# A look at outward shift of the neighbours and defect formation energy in silicon vacancies

None of the values below were measured. The outward shift of the neighbours and defect formation energy of these 16 silicon vacancies were calculated with PBE in Quantum ESPRESSO 7.5.

<table>
<tr><th>crystal</th><th>crystal structure</th><th>defect</th><th>mean outward shift of neighbours (Å)</th><th>defect formation energy (eV)</th></tr>
<tr><td>Si2GeO6</td><td>C2</td><td>Si vacancy, cell of 35 atoms</td><td>-0.272</td><td>14.03</td></tr>
<tr><td>SiGeO4</td><td>P-42_1m</td><td>Si vacancy, cell of 23 atoms</td><td>0.116</td><td>13.70</td></tr>
<tr><td>Si3Ge3N8</td><td>R3</td><td>Si vacancy, cell of 27 atoms</td><td>0.171</td><td>9.58</td></tr>
<tr><td>V6SiGe</td><td>Pm-3</td><td>Si vacancy, cell of 31 atoms</td><td>0.049</td><td>5.02</td></tr>
<tr><td>SiC</td><td>P3m1</td><td>Si vacancy (site 1 of 3), cell of 23 atoms</td><td>0.266</td><td>4.15</td></tr>
<tr><td>Cr3Si</td><td>Pm-3n</td><td>Si vacancy, cell of 31 atoms</td><td>-0.054</td><td>3.88</td></tr>
<tr><td>TiPtSi</td><td>I-4m2</td><td>Si vacancy, −0.8% biaxial strain in the (001) plane, cell of 23 atoms</td><td>0.062</td><td>3.76</td></tr>
<tr><td>Si</td><td>diamond</td><td>Si vacancy, cell of 53 atoms</td><td>-0.099</td><td>3.35</td></tr>
<tr><td>W2SiGe</td><td>Pmm2</td><td>Si vacancy, cell of 31 atoms</td><td>-0.034</td><td>3.30</td></tr>
<tr><td>Nb3Si</td><td>Pm-3n</td><td>Si vacancy, cell of 31 atoms</td><td>0.041</td><td>3.11</td></tr>
<tr><td>SiGe</td><td>Pmma</td><td>Si vacancy, cell of 31 atoms</td><td>-0.177</td><td>3.11</td></tr>
<tr><td>W3Si5Ge</td><td>Cm</td><td>Si vacancy (site 1 of 5), cell of 26 atoms</td><td>-0.025</td><td>2.48</td></tr>
<tr><td>Si14GeSn</td><td>Amm2</td><td>Si vacancy (site 1 of 7), cell of 31 atoms</td><td>-0.350</td><td>2.48</td></tr>
<tr><td>CoMoSi</td><td>half-Heusler</td><td>Si vacancy, cell of 23 atoms</td><td>0.060</td><td>1.99</td></tr>
<tr><td>Ti2SiGe</td><td>Pmmm</td><td>Si vacancy, cell of 31 atoms</td><td>-0.021</td><td>1.84</td></tr>
<tr><td>Co3NiSi4</td><td>R3</td><td>Si vacancy (next to 6 Co, 1 Ni and 6 Si), cell of 31 atoms</td><td>-0.015</td><td>1.31</td></tr>
</table>

Looking at defect formation energy alone, the Si vacancy in Si2GeO6 leads with 14.03 eV, and the Si vacancy in Co3NiSi4 trails with 1.31 eV. No clear pattern links defect formation energy and outward shift of the neighbours among these crystals. Only neutral defects are considered, and the energies count atoms as exchanged with the pure elements.